The unnamed code was used to calculate band gaps at the HSE06 level for 15 crystals that contain strontium, and the table reports the values obtained. Prior to these calculations, all structures were relaxed with r2SCAN. The mean atomic mass follows from the chemical formula and is therefore not an output of the calculations.

| crystal | structure | mean atomic mass (u) | band gap (eV) |
|---|---|---|---|
| SrMgO2 | Cmcm | 35.98 | 5.186 |
| SrSiO3 | cubic perovskite | 32.74 | 4.732 |
| Sr2HfTiO6 | Amm2 | 49.76 | 4.272 |
| SrTi2PbO6 | P4/mmm | 48.65 | 3.273 |
| BaSrTi2O6 | P4/mmm | 41.67 | 3.236 |
| SrBiAsO6 | P312 | 51.95 | 3.228 |
| Ba2Sr2P2O | I4/mmm | 75.41 | 1.280 |
| SrTiGa2O6 | P4/mmm | 37.09 | 1.194 |
| SrPt6B2 | P6/mmm | 142.19 | 0.000 |
| Sr2WMoO6 | Fm-3m | 55.10 | 0.000 |
| Sr3MgO | Pm-3m | 60.63 | 0.000 |
| SrMg3 | Fm-3m | 40.13 | 0.000 |
| SrPt2Si | P6_222 | 126.47 | 0.000 |
| SrMg2InGe | I4mm | 64.74 | 0.000 |
| Ba2Sr7 | P-3m1 | 98.67 | 0.000 |

Mean band gap: 2.640 eV for the 10 crystals that contain oxygen, 0.000 eV for the remaining crystals. Crystals with a larger band gap mostly have a lower mean atomic mass. Compare Ba2Sr2P2O (band gap 1.280 eV, mean atomic mass 75.41 u) with SrMg3 (band gap 0.000 eV, mean atomic mass 40.13 u). Here the crystal with the larger band gap has the higher mean atomic mass.